Here you will find calculated values of the mean nearest-neighbour distance and density for 16 crystals of two elements. The calculations were done with HSE12s in the unnamed plane-wave code. The mean atomic mass depends only on the formula and is listed for reference, not as a calculated result.

<table>
<tr><th>crystal</th><th>structure</th><th>mean nearest-neighbour distance (Å)</th><th>mean atomic mass (u)</th><th>density (g/cm³)</th></tr>
<tr><td>VS2</td><td>rutile</td><td>2.2565</td><td>38.4</td><td>3.80</td></tr>
<tr><td>Al5Ag</td><td>C2/m</td><td>2.8554</td><td>40.5</td><td>4.04</td></tr>
<tr><td>VO2</td><td>P4_2/mnm</td><td>1.8969</td><td>27.6</td><td>4.78</td></tr>
<tr><td>Zn2Si</td><td>antifluorite</td><td>2.5667</td><td>52.9</td><td>5.07</td></tr>
<tr><td>InSe</td><td>rock salt</td><td>2.9239</td><td>96.9</td><td>6.44</td></tr>
<tr><td>SnO2</td><td>rutile</td><td>2.0450</td><td>50.2</td><td>7.07</td></tr>
<tr><td>RuSe2</td><td>rutile</td><td>2.4140</td><td>86.3</td><td>7.27</td></tr>
<tr><td>ZrN</td><td>rock salt</td><td>2.2769</td><td>52.6</td><td>7.40</td></tr>
<tr><td>Ni2B</td><td>I4/mcm</td><td>2.0957</td><td>42.7</td><td>8.43</td></tr>
<tr><td>VNi2</td><td>Immm</td><td>2.4665</td><td>56.1</td><td>8.56</td></tr>
<tr><td>NbN</td><td>NiAs type</td><td>2.1907</td><td>53.5</td><td>8.56</td></tr>
<tr><td>Cu7Ge</td><td>Fm-3m</td><td>2.6000</td><td>64.7</td><td>8.64</td></tr>
<tr><td>HgS</td><td>rock salt</td><td>2.7529</td><td>116.3</td><td>9.26</td></tr>
<tr><td>Ta3In</td><td>P4/mmm</td><td>2.8670</td><td>164.4</td><td>14.61</td></tr>
<tr><td>Au8Sn</td><td>I4/mmm</td><td>2.9224</td><td>188.3</td><td>17.22</td></tr>
<tr><td>Pt2B</td><td>P4/mmm</td><td>2.3154</td><td>133.7</td><td>17.42</td></tr>
</table>

In most cases, a crystal whose mean nearest-neighbour distance is larger also has a mean atomic mass that is higher, although there are exceptions. Al5Ag and Pt2B go against this tendency. The mean nearest-neighbour distance of Al5Ag (2.8554 Å) is larger than that of Pt2B (2.3154 Å), yet its mean atomic mass (40.5 u) is lower than the mean atomic mass of Pt2B (133.7 u).

With a mean nearest-neighbour distance of 2.2769 Å for ZrN and 2.3154 Å for Pt2B, the two are close in this respect. Their mean atomic mass, however, differs clearly, at 52.6 u against 133.7 u. The mean nearest-neighbour distance ranges from 1.8969 Å for VO2 to 2.9239 Å for InSe.